## Electron affinity, band gap and surface energy across films with (11-20) faces

The table lists electron affinity, band gap and surface energy for 15 films with (11-20) faces, calculated with LDA in SIESTA.

```
crystal           crystal structure    film  electron affinity (eV)  band gap (eV)  surface energy (J/m²)
MgCdTe2(11-20)                 P3m1   6.9 Å                    3.47            2.3                   0.40
Zn2CdSe3(11-20)                P3m1   6.1 Å                    3.93            2.0                   0.56
NaAlSeS(11-20)                  R3m  12.6 Å                    3.01            1.9                   0.66
Zn2TeSe(11-20)                  R3m   8.3 Å                    3.78            1.9                   0.45
InAs(11-20)                wurtzite   6.4 Å                    4.35            1.0                   0.64
Zn2SeS(11-20)                  P3m1   3.9 Å                    3.18            3.3                   0.52
GeTe(11-20)                     R3m  16.9 Å                    4.24            0.6                   0.45
GeSn2C(11-20)                  P3m1   3.9 Å                    4.31            0.2                   0.61
In2SiS(11-20)                   R3m   8.5 Å                    4.51            0.4                   0.54
AlGaAsN(11-20)                 P3m1   3.5 Å                    3.34            2.1                   0.37
AlGaInAs3(11-20)               P3m1   4.1 Å                    3.74            1.7                   0.66
Li2S(11-20)                P6_3/mmc   3.9 Å                    1.53            3.0                   0.62
BeGeAs2(11-20)                  R3m   3.8 Å                    4.58            0.9                   0.85
CdHgSeS(11-20)                  R3m   6.4 Å                    4.48            1.3                   0.47
AlP(11-20)                 wurtzite   5.8 Å                    4.51            1.2                   1.12
```

The electron affinity is largest for BeGeAs2(11-20), at 4.58 eV, and smallest for Li2S(11-20), at 1.53 eV. Where the electron affinity is larger, the band gap is mostly smaller. An exception: the electron affinity of AlP(11-20) is larger than that of GeSn2C(11-20) (4.51 eV against 4.31 eV), whereas its band gap is larger (1.2 eV against 0.2 eV). Likewise, MgCdTe2(11-20) combines a larger electron affinity than NaAlSeS(11-20) (3.47 eV versus 3.01 eV) with a larger band gap (2.3 eV versus 1.9 eV). The mean electron affinity is 4.38 eV for the 3 crystals that contain germanium and 3.65 eV for the remainder.